The table lists lattice parameter a and bulk modulus for 7 crystals of space group R3m that contain phosphorus, calculated with PET-MAD-S 1.6+D3(BJ) in UPET.

```json
[
  {"crystal": "AgBiPCl", "a (Å)": 3.93, "bulk modulus (GPa)": 51.0},
  {"crystal": "In5As3P2", "a (Å)": 4.24, "bulk modulus (GPa)": 61.4},
  {"crystal": "Al3GaAs3P", "a (Å)": 3.96, "bulk modulus (GPa)": 72.5},
  {"crystal": "Al2GaIn2P5", "a (Å)": 3.97, "bulk modulus (GPa)": 75.2},
  {"crystal": "Al4GaAsP4", "a (Å)": 3.88, "bulk modulus (GPa)": 79.4},
  {"crystal": "Al5AsP4", "a (Å)": 3.88, "bulk modulus (GPa)": 79.6},
  {"crystal": "AlGa4P5", "a (Å)": 3.84, "bulk modulus (GPa)": 81.7}
]
```

On the whole, bulk modulus and lattice parameter a move in opposite directions here: where the bulk modulus is higher, the lattice parameter a is mostly smaller. A departure from this pattern is seen for Al2GaIn2P5 and AgBiPCl. Their bulk moduli are 75.2 GPa and 51.0 GPa, so Al2GaIn2P5 has the higher bulk modulus, but the lattice parameters a are 3.97 Å and 3.93 Å, so the lattice parameter a of Al2GaIn2P5 is larger. Separating the table into crystals that contain gallium and those that do not gives mean bulk moduli of 77.2 GPa for the 4 in the first group and 64.0 GPa for the rest.

It should be kept in mind that these calculations say nothing about whether each crystal can actually be made. Some of them are known only on paper.